We calculated the mean nearest-neighbour distance, density and formation energy of 10 crystals of space group Pm with PBE, using VASP. The table collects the results. The mean atomic mass is not a calculated result. It follows from the formula.

```
crystal       mean atomic mass (u)  mean nearest-neighbour distance (Å)  density (g/cm³)  formation energy (eV/atom)
GaIn3Sb4                    112.65                               2.7860             5.37                      −0.111
Cd2Hg2TeSeS2                112.09                               2.6406             6.24                      −0.352
CoIr3Si4                     93.49                               2.3724            11.31                      −0.639
Ni2PdRuGe4                   76.92                               2.4302             8.61                      −0.311
SiSn                         73.40                               2.5297             4.39                       0.173
HfTiNi2Si4                   57.01                               2.4301             6.58                      −0.422
AlIn3N4                      53.43                               2.0387             6.09                      −0.219
Ni7PdSi8                     46.37                               2.3051             6.12                      −0.493
Al2GaInPN3                   38.94                               1.9805             4.13                      −0.425
Ti4Nb2C3N3                   37.94                               2.1534             6.07                      −1.101
```

Crystals with a larger mean nearest-neighbour distance mostly have a higher mean atomic mass too. Compare SiSn and CoIr3Si4. The mean nearest-neighbour distance of SiSn is larger, 2.5297 Å against 2.3724 Å, but its mean atomic mass is lower: 73.40 u against 93.49 u. The mean nearest-neighbour distance ranges from 1.9805 Å for Al2GaInPN3 up to 2.7860 Å for GaIn3Sb4. Calculations of this kind do not show whether all of these crystals can be made, and some of them exist only on paper.